# A comparison of ionisation energy, mean nearest-neighbour distance, electron affinity and band gap across films with (101) faces that contain oxygen

The ionisation energy, mean nearest-neighbour distance, electron affinity and band gap shown below were computed for 9 films with (101) faces that contain oxygen using r2SCAN in the unnamed plane-wave code.

| crystal | crystal structure | film | ionisation energy (eV) | mean nearest-neighbour distance (Å) | electron affinity (eV) | band gap (eV) |
|---|---|---|---|---|---|---|
| LaNbO4(101) | I4_1/a | 14.6 Å | 5.5 | 1.954 | 0.90 | 4.602 |
| ScVO4(101) | I4_1/a | 13.2 Å | 6.8 | 1.780 | 3.88 | 2.890 |
| BiVO4(101) | I4_1/a | 4.7 Å | 6.9 | 1.773 | 3.41 | 3.487 |
| BeO(101) | P4_2/mnm | 4.6 Å | 7.5 | 1.518 | 1.45 | 6.000 |
| CaMoO4(101) | I4_1/a | 4.7 Å | 7.5 | 1.845 | 2.70 | 4.816 |
| CaWO4(101) | I4_1/a | 4.7 Å | 7.6 | 1.852 | 2.00 | 5.559 |
| TiO2(101) | I4_1/amd | 7.0 Å | 8.0 | 1.851 | 4.74 | 3.226 |
| MgTaNbO6(101) | P-42_1m | 8.4 Å | 8.1 | 1.896 | 4.84 | 3.262 |
| GeO2(101) | rutile | 4.8 Å | 8.5 | 1.733 | 4.36 | 4.190 |

- Among these crystals, BeO(101) has the largest band gap, at 6.000 eV, while ScVO4(101) has the smallest, at 2.890 eV.
- A larger band gap generally goes along with a smaller electron affinity in this set.
- Among the departures from this tendency is CaWO4(101). Its band gap of 5.559 eV exceeds the 4.602 eV of LaNbO4(101), whereas its electron affinity (2.00 eV) is larger than the 0.90 eV found for LaNbO4(101).
- Another exception is found in MgTaNbO6(101) and ScVO4(101). Here MgTaNbO6(101) has the larger band gap, 3.262 eV against 2.890 eV for ScVO4(101), while its electron affinity of 4.84 eV is larger than that of ScVO4(101), which is 3.88 eV.